For 7 crystals of space group P3m1 that contain sulfur, minimum direct gaps were calculated with HSE06@PBE, using GPAW. The results are tabulated below. All structures were relaxed with PBE before these calculations. Mean atomic mass follows directly from composition and needs no calculation.

\begin{tabular}{lrr}
\hline
crystal & minimum direct gap (eV) & mean atomic mass (u) \\
\hline
RbLiSO & 2.08 & 35 \\
LaInS3 & 2.25 & 70 \\
CaZnCdS3 & 2.46 & 52 \\
Zn7HgS8 & 2.63 & 57 \\
NaLiS2 & 2.07 & 24 \\
KLiS2 & 2.20 & 28 \\
RbLiS2 & 2.18 & 39 \\
\hline
\end{tabular}

Of all entries, Zn7HgS8 shows the largest minimum direct gap (2.63 eV) and NaLiS2 the smallest (2.07 eV). Crystals with a larger minimum direct gap mostly have a higher mean atomic mass as well. The tendency does not hold for CaZnCdS3 and LaInS3. Despite a larger minimum direct gap (2.46 eV against 2.25 eV), CaZnCdS3 has a lower mean atomic mass, 52 u against 70 u. The series NaLiS2 2.07 eV, KLiS2 2.20 eV, RbLiS2 2.18 eV shows no steady trend in minimum direct gap.